The data cover 20 crystals that contain silver. For each one the table gives the Poisson's ratio, transverse speed of sound, volume per atom and band gap. We calculated them with LDA, using SIESTA 5.4.2.

| crystal | structure | Poisson's ratio | transverse speed of sound (km/s) | volume per atom (Å³) | band gap (eV) |
|---|---|---|---|---|---|
| AgAu3 | Cu3Au type | 0.409 | 1.38 | 16.6 | 0.0 |
| AlAgHg2Te4 | I-42m | 0.366 | 1.52 | 31.5 | 0.2 |
| InAgSe2 | I-42d | 0.399 | 1.53 | 27.0 | 0.0 |
| Ag3Au2 | R-3m | 0.398 | 1.54 | 16.4 | 0.0 |
| K2InAgCl6 | Fm-3m | 0.406 | 1.56 | 25.7 | 0.6 |
| AlCdAgHgTe4 | I-4 | 0.364 | 1.57 | 31.4 | 0.6 |
| GaInAg2Te4 | I-4 | 0.363 | 1.65 | 30.6 | 0.2 |
| CdCuAgGeTe4 | I-4 | 0.361 | 1.66 | 29.3 | 0.0 |
| GaAgTe2 | I-42d | 0.353 | 1.75 | 29.2 | 0.3 |
| AlAgTe2 | I-42d | 0.357 | 1.82 | 29.1 | 1.3 |
| CuAg2Sn | Pmm2 | 0.366 | 1.88 | 16.5 | 0.0 |
| BaAg2S2 | P-3m1 | 0.367 | 1.89 | 22.2 | 1.0 |
| InAgSe2 | R-3m | 0.347 | 1.94 | 21.4 | 0.0 |
| LiAl2AgSe4 | I-4 | 0.351 | 2.00 | 23.0 | 2.2 |
| NaAg2 | cubic Laves | 0.295 | 2.17 | 19.4 | 0.0 |
| ZnAlCdAgS4 | I-4 | 0.368 | 2.28 | 20.8 | 1.7 |
| MgAg | CsCl type | 0.306 | 2.45 | 17.1 | 0.0 |
| LiAlAg2 | Heusler | 0.317 | 2.48 | 14.8 | 0.0 |
| AgMo3 | Cu3Au type | 0.331 | 3.02 | 15.1 | 0.0 |
| SrAgO2 | P4/mmm | 0.277 | 3.07 | 14.1 | 0.0 |

Sorting by Poisson's ratio roughly reverses the order by transverse speed of sound. Crystals with a higher Poisson's ratio mostly have a lower transverse speed of sound. One exception is ZnAlCdAgS4. It has a higher Poisson's ratio than GaAgTe2 (0.368 against 0.353), but its transverse speed of sound is higher (2.28 km/s against 1.75 km/s). Likewise, BaAg2S2 has a higher Poisson's ratio than GaInAg2Te4, 0.367 against 0.363, but a higher transverse speed of sound, 1.89 km/s against 1.65 km/s. Among these crystals, the Poisson's ratio of AgAu3 is highest, at 0.409. The Poisson's ratio of SrAgO2 is lowest, at 0.277.